This table holds calculated values for 17 crystals with the rock-salt structure. It gives their density and lattice parameter a. HSE06 in VASP was used.

```
crystal,density (g/cm³),a (Å)
KCl,1.93,6.35
NaCl,2.15,5.65
BN,3.95,3.47
AlN,4.16,4.03
BaS,4.22,6.43
CdS,5.86,5.47
InP,5.87,5.48
BaO,5.89,5.57
InTe,6.74,6.20
InAs,6.83,5.69
SnAs,6.88,5.72
ZrN,7.36,4.56
PbTe,8.07,6.51
PbSe,8.11,6.17
InPd,9.23,5.42
PtSe,12.70,5.23
HfC,12.78,4.63
```

In this table, the lattice parameter a does not follow the density in any clear way. The lattice parameter a is largest for PbTe (6.51 Å) and smallest for BN (3.47 Å). The 3 crystals that contain nitrogen have a mean lattice parameter a of 4.02 Å. The others have a mean of 5.75 Å.